Listed below are 6 crystals that contain lithium with their mean nearest-neighbour distance, density and Fermi velocity. These are calculated values, obtained with r2SCAN+D3(BJ) in VASP. The mean atomic mass follows from the formula alone and was not calculated.

```
crystal,structure,mean atomic mass (u),mean nearest-neighbour distance (Å),density (g/cm³),mean Fermi velocity (×10⁵ m/s)
LiGaAg2,Heusler,73.10,2.70,8.0,12.920
LiAlAg2,Heusler,62.42,2.69,6.9,12.864
LiC,WC type,9.48,2.15,2.0,9.629
LiCdH2,P4/mmm,30.34,2.09,4.4,9.133
LiC,rock salt,9.48,2.11,1.7,5.621
LiC,P6_3/mmc,9.48,1.97,1.4,4.663
```

Of the crystals in the table, LiGaAg2 has the highest Fermi velocity, at 12.920 ×10⁵ m/s, and LiC (P6_3/mmc) has the lowest Fermi velocity, at 4.663 ×10⁵ m/s. Crystals with a higher Fermi velocity tend, on the whole, to have a larger mean nearest-neighbour distance as well. For LiCdH2 and LiC (rock salt) the tendency is reversed. The Fermi velocity is 9.133 ×10⁵ m/s for LiCdH2 and 5.621 ×10⁵ m/s for LiC (rock salt), while the mean nearest-neighbour distance is 2.09 Å and 2.11 Å, so that the mean nearest-neighbour distance of LiCdH2 is smaller despite its higher Fermi velocity. The 3 crystals that contain carbon have a mean Fermi velocity of 6.638 ×10⁵ m/s, the others one of 11.639 ×10⁵ m/s.